## Minimum direct gaps of crystals of two elements: calculated values

Using VASP and HSE06, we determined the minimum direct gaps of 8 crystals of two elements. The table summarizes these results. All calculations used structures previously relaxed with PBE+D3(BJ). Values of the mean atomic mass were taken from the formula of each crystal rather than from the calculations.

```
crystal  structure  mean atomic mass (u)  minimum direct gap (eV)
SiC       P6_3/mmc                    20                      2.3
V2O5          Cmcm                    26                      3.8
GeO2      P4_2/nmc                    35                      4.0
ZrS3        P2_1/m                    47                      2.0
TeSe5           C2                    87                      0.9
HgS         P3_221                   116                      2.2
ZrI4          P2/c                   120                      2.6
CdI2          P3m1                   122                      3.4
```

Among these crystals, the minimum direct gap was largest for GeO2, with 4.0 eV, and smallest for TeSe5, with 0.9 eV. The values gave no indication of a clear link between the mean atomic mass and the minimum direct gap.